We calculate the change in volume per atom, substitution energy and density of states near the Fermi level of 14 point defects in crystals that contain zirconium with PBE, running VASP, and collect the results in this table.

```
crystal    crystal structure                                                                 defect  change in volume (%)  substitution energy (eV)  DOS within 0.4 eV of the Fermi level (states/eV per atom)
ZrTi2H3                 Ama2                                              V-doped, cell of 24 atoms                  -2.9                     0.600                                                       0.69
ZrTe               NiAs type                                             Cl-doped, cell of 36 atoms                  -1.1                     0.687                                                       0.49
Zr4AlCdC2              P-6m2  Ga-doped, −0.75% biaxial strain in the (0001) plane, cell of 32 atoms                  -0.3                    -0.265                                                       0.54
Zr2HfN3                P-3m1                                              O-doped, cell of 36 atoms                   0.0                    -1.793                                                       0.28
Zr4HfN5                 I4/m                                              C-doped, cell of 40 atoms                   0.4                     1.285                                                       0.32
Zr2HfTiN4                R3m                                              C-doped, cell of 32 atoms                   0.4                     1.312                                                       0.34
Zr2AlN              P6_3/mmc                                             Sn-doped, cell of 32 atoms                   0.6                    -0.299                                                       0.38
Zr2SnC              P6_3/mmc                                              B-doped, cell of 32 atoms                   0.8                     0.708                                                       0.38
ZrMo2            cubic Laves                                              Y-doped, cell of 24 atoms                   0.9                     0.805                                                       0.68
Zr3Cu4Si2              P-62m                                             Al-doped, cell of 27 atoms                   0.9                     1.096                                                       0.43
Zr2CN                 P4/mmm                                              B-doped, cell of 32 atoms                   1.2                     2.601                                                       0.22
ScZr3N4                Pm-3m                                              B-doped, cell of 32 atoms                   1.3                     2.769                                                       0.28
ZrHfTi2N4               Cmmm                                             Pb-doped, cell of 32 atoms                   3.1                     8.406                                                       0.41
Ba2ZrNbO6              Fm-3m                                             Sb-doped, cell of 40 atoms                   3.1                     4.572                                                       0.15
```

Pb-doped ZrHfTi2N4 has the highest substitution energy in the table, at 8.406 eV, and O-doped Zr2HfN3 has the lowest, at -1.793 eV. The substitution energy and the change in volume per atom tend to rise together: a higher substitution energy usually comes with a larger change in volume per atom. V-doped ZrTi2H3 breaks the pattern relative to O-doped Zr2HfN3. Its substitution energy is higher (0.600 eV against -1.793 eV), while its change in volume per atom is smaller (-2.9 % against 0.0 %).